I ran r2SCAN+D3(BJ) calculations in GPAW for 10 crystals that contain phosphorus and collected their minimum direct gap and effective electron mass in the table below. All structures used here had already been relaxed with PBE. Mean atomic mass is fixed by the formula, so it is not a result of these calculations.

| crystal | mean atomic mass (u) | minimum direct gap (eV) | electron mass (mₑ) |
|---|---|---|---|
| GaP (wurtzite) | 50 | 1.690 | 0.187 |
| AlP (wurtzite) | 29 | 2.855 | 0.323 |
| Si3P4 (P6_3) | 30 | 0.873 | 0.486 |
| InP (wurtzite) | 73 | 0.923 | 0.069 |
| Ga2AsP (P3m1) | 61 | 1.093 | 0.176 |
| Ga6As5P (Cm) | 69 | 0.887 | 0.051 |
| GaAlP2 (P3m1) | 40 | 2.077 | 0.358 |
| GaInP2 (P3m1) | 62 | 0.998 | 0.193 |
| Al2AsP (P3m1) | 40 | 2.254 | 0.369 |
| GaBP2 (R3m) | 36 | 1.437 | 0.314 |

The data show an inverse link between effective electron mass and mean atomic mass, although some crystals may not follow it. I find that Al2AsP and AlP break the tendency. Al2AsP has the larger effective electron mass (0.369 mₑ to 0.323 mₑ), while its mean atomic mass, 40 u, is higher than that of AlP, 29 u.